# Calculated volume per atom, Fermi velocity and density of states near the Fermi level for crystals of space group R-3m that contain carbon

For 15 crystals of space group R-3m that contain carbon we computed the volume per atom, Fermi velocity and density of states near the Fermi level with PBEsol in VASP 6.6.1, and the results are collected in the table. Unlike the other columns, the mean atomic mass needs no calculation. It follows from the formula.

```json
[
  {"crystal": "ZrC", "mean atomic mass (u)": 52, "volume per atom (Å³)": 16.45, "mean Fermi velocity (×10⁵ m/s)": 2.0, "DOS within 0.2 eV of the Fermi level (states/eV per atom)": 0.60},
  {"crystal": "Gd2C", "mean atomic mass (u)": 109, "volume per atom (Å³)": 22.69, "mean Fermi velocity (×10⁵ m/s)": 2.8, "DOS within 0.2 eV of the Fermi level (states/eV per atom)": 0.68},
  {"crystal": "V2CN", "mean atomic mass (u)": 32, "volume per atom (Å³)": 8.64, "mean Fermi velocity (×10⁵ m/s)": 3.8, "DOS within 0.2 eV of the Fermi level (states/eV per atom)": 0.56},
  {"crystal": "La2HC", "mean atomic mass (u)": 73, "volume per atom (Å³)": 18.90, "mean Fermi velocity (×10⁵ m/s)": 4.2, "DOS within 0.2 eV of the Fermi level (states/eV per atom)": 0.44},
  {"crystal": "TiVC2", "mean atomic mass (u)": 31, "volume per atom (Å³)": 9.27, "mean Fermi velocity (×10⁵ m/s)": 4.2, "DOS within 0.2 eV of the Fermi level (states/eV per atom)": 0.40},
  {"crystal": "Nb2GaC", "mean atomic mass (u)": 67, "volume per atom (Å³)": 14.30, "mean Fermi velocity (×10⁵ m/s)": 4.9, "DOS within 0.2 eV of the Fermi level (states/eV per atom)": 0.44},
  {"crystal": "Nb2SiC", "mean atomic mass (u)": 56, "volume per atom (Å³)": 13.91, "mean Fermi velocity (×10⁵ m/s)": 4.9, "DOS within 0.2 eV of the Fermi level (states/eV per atom)": 0.67},
  {"crystal": "La2CCl", "mean atomic mass (u)": 81, "volume per atom (Å³)": 22.66, "mean Fermi velocity (×10⁵ m/s)": 5.0, "DOS within 0.2 eV of the Fermi level (states/eV per atom)": 0.39},
  {"crystal": "TiSnC2", "mean atomic mass (u)": 48, "volume per atom (Å³)": 11.59, "mean Fermi velocity (×10⁵ m/s)": 5.1, "DOS within 0.2 eV of the Fermi level (states/eV per atom)": 0.21},
  {"crystal": "W2SiC", "mean atomic mass (u)": 102, "volume per atom (Å³)": 12.65, "mean Fermi velocity (×10⁵ m/s)": 5.1, "DOS within 0.2 eV of the Fermi level (states/eV per atom)": 0.62},
  {"crystal": "VWC2", "mean atomic mass (u)": 65, "volume per atom (Å³)": 9.55, "mean Fermi velocity (×10⁵ m/s)": 5.7, "DOS within 0.2 eV of the Fermi level (states/eV per atom)": 0.52},
  {"crystal": "ScHfC2", "mean atomic mass (u)": 62, "volume per atom (Å³)": 12.32, "mean Fermi velocity (×10⁵ m/s)": 5.9, "DOS within 0.2 eV of the Fermi level (states/eV per atom)": 0.45},
  {"crystal": "TiNbC2", "mean atomic mass (u)": 41, "volume per atom (Å³)": 10.47, "mean Fermi velocity (×10⁵ m/s)": 6.2, "DOS within 0.2 eV of the Fermi level (states/eV per atom)": 0.32},
  {"crystal": "Nb2CO", "mean atomic mass (u)": 53, "volume per atom (Å³)": 11.21, "mean Fermi velocity (×10⁵ m/s)": 7.2, "DOS within 0.2 eV of the Fermi level (states/eV per atom)": 0.30},
  {"crystal": "Zr2CN", "mean atomic mass (u)": 52, "volume per atom (Å³)": 12.30, "mean Fermi velocity (×10⁵ m/s)": 8.2, "DOS within 0.2 eV of the Fermi level (states/eV per atom)": 0.25}
]
```

Crystals with a higher mean atomic mass tend to have a larger volume per atom as well, though this is not a strict rule. The tendency does not hold for VWC2 and ZrC. The mean atomic mass of VWC2 is higher, 65 u compared with 52 u, but its volume per atom, 9.55 Å³, is smaller than that of ZrC, 16.45 Å³.

If we split the table into the 3 crystals that contain vanadium and the rest, the mean volume per atom comes out at 9.15 Å³ and 14.95 Å³ respectively. Gd2C has the largest volume per atom in the table, at 22.69 Å³, and V2CN has the smallest volume per atom, at 8.64 Å³.